**Computed density of states near the Fermi level and work function of selected films that contain titanium**

For 6 films that contain titanium, density of states near the Fermi level and work function were computed at the PBEsol level using GPAW and are summarized in the table.

| crystal | crystal structure | film | DOS within 0.2 eV of the Fermi level (states/eV per atom) | work function (eV) |
|---|---|---|---|---|
| Ti2Al3Co(010) | – | 12 Å, Co at the surface | 0.95 | 3.92 |
| Ti2TaWN2(110) | P4mm | 6.5 Å | 0.81 | 3.85 |
| Ti4CN(100) | I-4m2 | 4.2 Å | 0.80 | 3.60 |
| TiW4(100) | C2/m | 12.8 Å | 0.69 | 4.50 |
| Ti2O3(10-11) | R-3c | 8.3 Å | 0.45 | 3.54 |
| Hf3Ti2Si10(001) | – | 9 Å, Ti at the surface | 0.38 | 4.62 |

The density of states near the Fermi level ranges from 0.38 states/eV per atom for Hf3Ti2Si10(001) to 0.95 states/eV per atom for Ti2Al3Co(010). No clear relation between density of states near the Fermi level and work function is apparent in this set.